Table of mean nearest-neighbour distance, density and formation energy for crystals of space group P4/mmm

The table below gives calculated mean nearest-neighbour distance, density and formation energy for 19 crystals of space group P4/mmm, obtained with PBE as implemented in Quantum ESPRESSO 7.5.

| crystal | mean nearest-neighbour distance (Å) | density (g/cm³) | formation energy (eV/atom) |
|---|---|---|---|
| HfGeN2 | 2.280 | 9.666 | -0.50 |
| ScAlBi2O6 | 2.080 | 7.980 | -1.98 |
| Al2Pt | 2.589 | 7.741 | -0.59 |
| CdCuO2 | 2.084 | 7.195 | -0.66 |
| NaLuBiI | 3.108 | 7.062 | -0.88 |
| CoPtSi4 | 2.363 | 7.019 | -0.45 |
| SnPbSeS | 3.014 | 6.580 | -0.47 |
| Ba2NbPO6 | 2.175 | 5.905 | -2.36 |
| Sr2NbSnO6 | 2.207 | 5.752 | -2.44 |
| K2TaNbO6 | 2.178 | 5.702 | -2.59 |
| SrNbAl2O6 | 1.982 | 5.414 | -2.50 |
| BaSrTi2Se6 | 2.727 | 5.125 | -1.36 |
| Sr2ZrTiO6 | 2.164 | 5.099 | -3.18 |
| Zn4P2S | 2.495 | 4.659 | -0.02 |
| LiCuH2 | 1.911 | 4.115 | -0.10 |
| Al2AsP | 2.590 | 3.791 | -0.25 |
| KCuF2 | 2.477 | 3.707 | -1.59 |
| K2NaScF6 | 2.245 | 2.683 | -3.26 |
| CsNa3 | 3.851 | 1.572 | 0.04 |

There is no discernible trend connecting mean nearest-neighbour distance with density in this set. Of the crystals listed, CsNa3 has the lowest density (1.572 g/cm³) and HfGeN2 the highest (9.666 g/cm³). Averaged over the 3 entries that contain sodium, the density is 3.772 g/cm³, compared with 5.966 g/cm³ for the rest.